Volume per atom and density for a set of crystals of two elements

The volume per atom and density shown below were computed for 10 crystals of two elements using r2SCAN in GPAW. The mean atomic mass is not a result of the calculations but follows directly from the chemical formula.

| crystal | structure | mean atomic mass (u) | volume per atom (Å³) | density (g/cm³) |
|---|---|---|---|---|
| Si5C3 | P3m1 | 22.06 | 12.3 | 3.0 |
| AlN | WC type | 20.49 | 8.8 | 3.9 |
| PbS | zinc blende | 119.63 | 35.9 | 5.5 |
| ZrSi | Pnma | 59.65 | 17.7 | 5.6 |
| AlCu | CsCl type | 45.26 | 13.0 | 5.8 |
| AlCo | WC type | 42.96 | 12.1 | 5.9 |
| MoSi | P2_13 | 62.02 | 14.4 | 7.2 |
| MoAs | NiAs type | 85.44 | 16.2 | 8.8 |
| Hf5Ge3 | P6_3/mcm | 138.79 | 19.0 | 12.1 |
| Hf8C5 | R-3m | 114.46 | 15.3 | 12.4 |

At one end of the range stands PbS, with a volume per atom of 35.9 Å³, and at the other AlN, with 8.8 Å³. In most cases, a crystal with a larger volume per atom than another also has a higher mean atomic mass. Among the departures from this tendency is ZrSi. Its volume per atom of 17.7 Å³ exceeds the 15.3 Å³ of Hf8C5, whereas its mean atomic mass (59.65 u) is lower than the 114.46 u found for Hf8C5.